## The net spin moment per atom and ionisation energy of films with (001) faces

Below are calculated values of the net spin moment per atom and ionisation energy for 6 films with (001) faces. The method is r2SCAN, and the program is VASP. These calculations start from structures relaxed with PBEsol.

| crystal | crystal structure | film | net moment per atom (μB) | ionisation energy (eV) |
|---|---|---|---|---|
| Ti3O5(001) | Cmcm | 5.0 Å | 0.00 | 4.9 |
| Ba2CuP2S2O6(001) | – | 13 Å, S at the surface | 0.08 | 6.7 |
| NiWO4(001) | P2/c | 7.4 Å | 0.33 | 6.9 |
| RbFeS2(001) | C2/c | 9.5 Å | 0.62 | 4.8 |
| CrO2(001) | P4_2/mnm | 7.2 Å | 0.67 | 6.4 |
| MnWO4(001) | P2/c | 7.5 Å | 0.83 | 5.6 |

No clear link between the ionisation energy and the net spin moment per atom can be seen here. The net spin moment per atom ranges from 0.00 μB for Ti3O5(001) to 0.83 μB for MnWO4(001).